The minimum optical phonon frequency and elastic constant C44 of 10 crystals that contain phosphorus were obtained from r2SCAN calculations run in VASP, and the results are tabulated here.

\begin{tabular}{lrrr}
\hline
crystal & structure & min. optical phonon at Γ (cm⁻¹) & C44 (GPa) \\
\hline
Al4PN3 & P-43m & 255.2 & 132.75 \\
Al4Bi2SbP & P3m1 & 32.2 & 24.13 \\
GaInP2 & P-4m2 & 82.2 & 56.62 \\
GaB2PN2 & P3m1 & 176.5 & 139.16 \\
InBP2 & R3m & 96.7 & 51.10 \\
AlIn4P5 & I-4m2 & 57.2 & 49.23 \\
Al4SbAsP2 & P-42m & 97.4 & 56.22 \\
Al4SbAs2P & P-42m & 93.0 & 54.86 \\
AlB2PN2 & P3m1 & 209.6 & 140.58 \\
InBAsP & R3m & 76.6 & 46.46 \\
\hline
\end{tabular}

In most cases, a higher minimum optical phonon frequency went with a higher elastic constant C44. One counterexample was InBP2, whose minimum optical phonon frequency of 96.7 cm⁻¹ was higher than that of GaInP2, at 82.2 cm⁻¹. Its elastic constant C44, 51.10 GPa, was nevertheless lower than the 56.62 GPa found for GaInP2.

Of the crystals in the table, AlB2PN2 had the highest elastic constant C44, at 140.58 GPa, and Al4Bi2SbP the lowest, at 24.13 GPa. Of the crystals in the table, 3 contain nitrogen. Their elastic constant C44 averaged 137.50 GPa, whereas the others averaged 48.37 GPa.